### Screening of crystals that contain tantalum by formation energies

For this screening we calculated the formation energies of 8 crystals that contain tantalum using PBE as implemented in VASP 6.6.1, and the results are collected in the table. The mean atomic mass in the table is not a calculated result but follows directly from each formula.

| crystal | structure | formation energy (eV/atom) | mean atomic mass (u) |
|---|---|---|---|
| LiTa2Au | Pmmm | 0.217 | 141.5 |
| TaNb3W4Mo4 | Cm | −0.064 | 131.6 |
| TaNbGa2Fe4 | R-3m | −0.305 | 79.6 |
| TaNi2 | I4/mmm | −0.338 | 99.4 |
| Ta5NbC6 | C2/m | −0.643 | 89.1 |
| Ti3TaSi4 | Pm | −0.696 | 54.6 |
| K2TaAsO6 | Fm-3m | −1.948 | 43.0 |
| Li4TaNb3O12 | R3 | −2.643 | 34.0 |

The formation energy and the mean atomic mass follow each other fairly well. A higher formation energy usually means a higher mean atomic mass. Not every crystal fits, though. TaNbGa2Fe4 has a formation energy of −0.305 eV/atom against −0.338 eV/atom for TaNi2, but its mean atomic mass, at 79.6 u, is lower than the 99.4 u of TaNi2. LiTa2Au stands out with the highest formation energy in the table (0.217 eV/atom), and Li4TaNb3O12 has the lowest formation energy (−2.643 eV/atom).